Results for crystals of space group P-4m2: maximum atomic spin moments

The following table summarises maximum atomic spin moments for 9 crystals of space group P-4m2. The values were computed in GPAW at the PBEsol level. Mean atomic masses were determined from the formulae and are not outputs of the calculations.

| crystal | mean atomic mass (u) | max. spin moment of an atom (μB) |
|---|---|---|
| HfTi2VO8 | 38 | 0.853 |
| ZnCuO2 | 40 | 0.467 |
| Li2VSe2 | 45 | 2.373 |
| Al2Co2NiAg | 56 | 1.840 |
| FeCo3Ni3Pd | 64 | 2.564 |
| FeCo2Ni4Pt | 75 | 2.669 |
| Mn3Pt | 90 | 2.437 |
| Fe2Co3Pt3 | 109 | 2.907 |
| Y2MnCoPb2 | 118 | 3.233 |

The maximum atomic spin moment is largest for Y2MnCoPb2, with 3.233 μB, and smallest for ZnCuO2, with 0.467 μB. On the whole, the maximum atomic spin moment is larger where the mean atomic mass is higher, although the tendency is not strict. One departure from this is found for ZnCuO2 compared with HfTi2VO8. The mean atomic mass is higher for ZnCuO2 (40 u against 38 u), but the maximum atomic spin moment is smaller (0.467 μB against 0.853 μB). Averaged over the 5 crystals that contain cobalt, the maximum atomic spin moment is 2.643 μB. For the remaining crystals the average is 1.532 μB.

Some of the crystals considered exist only on paper. Calculations of this kind do not settle whether all of them can be made.